Below are 7 crystals of space group C2/m with their band gap, effective electron mass and volume per atom, as calculated in VASP 6.6.1 with HSE06+D3. Keep in mind that the mean atomic mass is worked out from the formula alone.

| crystal | band gap (eV) | electron mass (mₑ) | volume per atom (Å³) | mean atomic mass (u) |
|---|---|---|---|---|
| AlSbI6 | 2.90 | 1.2 | 46.2 | 113.77 |
| InSbS | 1.53 | 0.2 | 30.6 | 89.55 |
| AlSbBr6 | 3.71 | 2.3 | 37.2 | 78.52 |
| As2Se3 | 1.04 | 0.2 | 24.1 | 77.35 |
| Al2Se5 | 2.17 | 0.3 | 25.7 | 64.12 |
| AsCl5 | 2.30 | 0.6 | 28.5 | 42.03 |
| H4C9N2O | 2.87 | 1.4 | 9.9 | 9.76 |

There is a rough trend that the volume per atom is larger where the mean atomic mass is higher. The trend breaks for As2Se3 and AsCl5. As2Se3 has a mean atomic mass of 77.35 u and AsCl5 one of 42.03 u, yet the volume per atom is 24.1 Å³ for As2Se3 and 28.5 Å³ for AsCl5, so smaller for As2Se3.

Looking at the 3 crystals that contain antimony, their volume per atom averages 38.0 Å³. The other crystals average 22.1 Å³. AlSbI6 comes out with the largest volume per atom, at 46.2 Å³, while H4C9N2O has the smallest volume per atom, at 9.9 Å³.